**Crystals of space group P4/nmm that contain arsenic: lattice parameter a, density and maximum atomic spin moment**

The table lists 11 crystals of space group P4/nmm that contain arsenic with their lattice parameter a, density and maximum atomic spin moment. I calculated all values with PBEsol in VASP 6.6.1.

| crystal | a (Å) | density (g/cm³) | max. spin moment of an atom (μB) |
|---|---|---|---|
| Co2As | 3.497 | 9.078 | 0.53 |
| CeMnAsO | 3.833 | 7.640 | 1.81 |
| Fe2As | 3.571 | 8.412 | 2.18 |
| LaCrAsO | 4.057 | 6.569 | 2.19 |
| VMnAs | 3.558 | 7.452 | 2.44 |
| Mn2As | 3.547 | 7.812 | 2.91 |
| CrWAsO | 3.803 | 8.011 | 2.94 |
| MnFeAs | 3.649 | 8.034 | 3.05 |
| CsMnAs | 4.078 | 4.182 | 3.27 |
| NaMnAs | 4.028 | 4.451 | 3.32 |
| KMnAs | 4.176 | 4.011 | 3.51 |

The density and the maximum atomic spin moment tend to move in opposite directions in this table. MnFeAs and LaCrAsO do not fit the tendency. With 8.034 g/cm³ against 6.569 g/cm³, MnFeAs has the higher density, while its maximum atomic spin moment of 3.05 μB is larger than the 2.19 μB of LaCrAsO.

The tendency also fails for CrWAsO and CeMnAsO. I get 8.011 g/cm³ and 7.640 g/cm³ for the density, so CrWAsO has the higher density, but I get 2.94 μB and 1.81 μB for the maximum atomic spin moment, so its maximum atomic spin moment is larger. Mean maximum atomic spin moment: 2.90 μB for the 7 crystals that contain manganese, 1.96 μB for all others. I find the largest maximum atomic spin moment for KMnAs (3.51 μB) and the smallest for Co2As (0.53 μB).